**Crystals of space group R3m that contain phosphorus compared by mean nearest-neighbour distances**

Given: the mean nearest-neighbour distances of 16 crystals of space group R3m that contain phosphorus, as calculated with PBEsol in GPAW 26.7.0. Unlike the other columns, the mean atomic mass comes from the formula, not from the calculations.

```
crystal,mean nearest-neighbour distance (Å),mean atomic mass (u)
LaLuBiP,2.91,138
TlSbPBr,2.87,109
SrAg4BiP,2.77,108
MgHgPBr,2.50,84
KInPI,2.97,78
NaInPI,2.83,74
InCdPS,2.52,73
LiInPI,2.70,70
AlGa3SbAsP2,2.42,62
BSbAsP,2.14,60
ZnRuP2,2.26,57
MgGeAsP,2.42,51
CuGeP2,2.26,50
InBP2,2.12,47
Mg2PBr,2.49,40
FePO3,1.72,27
```

As a tendency, the mean nearest-neighbour distance is larger where the mean atomic mass is higher. BSbAsP breaks this tendency: its mean atomic mass is higher than that of Mg2PBr (60 u against 40 u), yet its mean nearest-neighbour distance is smaller (2.14 Å against 2.49 Å). The mean nearest-neighbour distance grows at every step along LiInPI 2.70 Å, NaInPI 2.83 Å, KInPI 2.97 Å, where one element moves down its group.

Calculations of this kind do not establish that all these crystals can be made, and some are known only on paper.